**Films that contain oxygen and their calculated mean nearest-neighbour distance and surface energy**

The table below lists the mean nearest-neighbour distance and surface energy of 13 films that contain oxygen, as calculated with rigid-ion Morse in LAMMPS 22 Jul 2025.

| crystal | crystal structure | film | mean nearest-neighbour distance (Å) | surface energy (J/m²) |
|---|---|---|---|---|
| SrCa3O4(010) | C2/m | 5.2 Å | 2.38 | 1.34 |
| ZrO2(001) | I4_1/amd | 8.0 Å | 2.09 | 1.69 |
| MgCo3O4(100) | C2/m | 9.5 Å | 1.98 | 2.50 |
| LiScO2(001) | P4_12_12 | 4.9 Å | 1.98 | 1.32 |
| MgZnO2(100) | Pmn2_1 | 5.0 Å | 1.93 | 1.28 |
| TiO2(001) | I4_1/amd | 9.7 Å | 1.92 | 1.31 |
| TiSnO4(100) | Pmn2_1 | 9.2 Å | 1.90 | 2.22 |
| CaLi2SiO4(100) | I-42m | 7.5 Å | 1.78 | 1.26 |
| MgSiO3(0001) | R-3 | 13.7 Å | 1.78 | 1.51 |
| AlCuO2(11-20) | P6_3/mmc | 4.3 Å | 1.77 | 1.57 |
| GeO2(010) | Pbcn | 5.4 Å | 1.76 | 1.32 |
| ZrSiO4(001) | I4_1/a | 13.3 Å | 1.72 | 1.73 |
| SiO2(0001) | P3_121 | 9.2 Å | 1.55 | 2.58 |

The mean nearest-neighbour distance is largest for SrCa3O4(010), which reaches 2.38 Å, and smallest for SiO2(0001), which has 1.55 Å. No clear tendency links the mean nearest-neighbour distance with the surface energy in this set of crystals. With mean nearest-neighbour distances of 1.92 Å and 1.90 Å, TiO2(001) and TiSnO4(100) are almost alike in this respect, yet the surface energy is 1.31 J/m² for the one and 2.22 J/m² for the other.